## Table of calculated density of states near the Fermi level and substitution energy for point defects in crystals that contain silicon

All values of density of states near the Fermi level and substitution energy in the table refer to 8 point defects in crystals that contain silicon and were computed with the unnamed code at the PBEsol level.

```
crystal,crystal structure,defect,DOS within 0.4 eV of the Fermi level (states/eV per atom),substitution energy (eV)
Ti3Ta2Si3,Ama2,"Sb-doped, cell of 32 atoms",0.756,1.52
Mo5Si3,I4/mcm,"Sb-doped, cell of 48 atoms",0.664,3.18
WSiC2,R3m,"B-doped, cell of 28 atoms",0.363,1.25
NiPdSiGe,Pm,"Bi-doped, cell of 32 atoms",0.317,1.52
PdPtSi2,P2_1/m,"Au-doped, −3% biaxial strain in the (010) plane, cell of 32 atoms",0.247,1.69
W2MoSi5Ge,Cm,"Al-doped, cell of 36 atoms",0.164,-0.50
Si4Ge3SnC2,Cm,"P-doped, cell of 30 atoms",0.107,-0.28
Si11Pb,P3m1,"Al-doped, cell of 48 atoms",0.096,0.51
```

Of all entries, Sb-doped Ti3Ta2Si3 shows the highest density of states near the Fermi level, 0.756 states/eV per atom, and Al-doped Si11Pb the lowest, 0.096 states/eV per atom. The density of states near the Fermi level and the substitution energy tend to increase together, so that crystals whose density of states near the Fermi level is higher mostly show a higher substitution energy.

For B-doped WSiC2 and Au-doped PdPtSi2 the tendency does not hold. With 0.363 states/eV per atom, the density of states near the Fermi level of B-doped WSiC2 is higher than the 0.247 states/eV per atom of Au-doped PdPtSi2, yet its substitution energy, 1.25 eV, is lower than 1.69 eV. For the 3 crystals that contain germanium, the mean density of states near the Fermi level amounts to 0.196 states/eV per atom, whereas the other crystals have a mean of 0.425 states/eV per atom.

We treat the defects as neutral and give their energies for the exchange of atoms with the pure elements.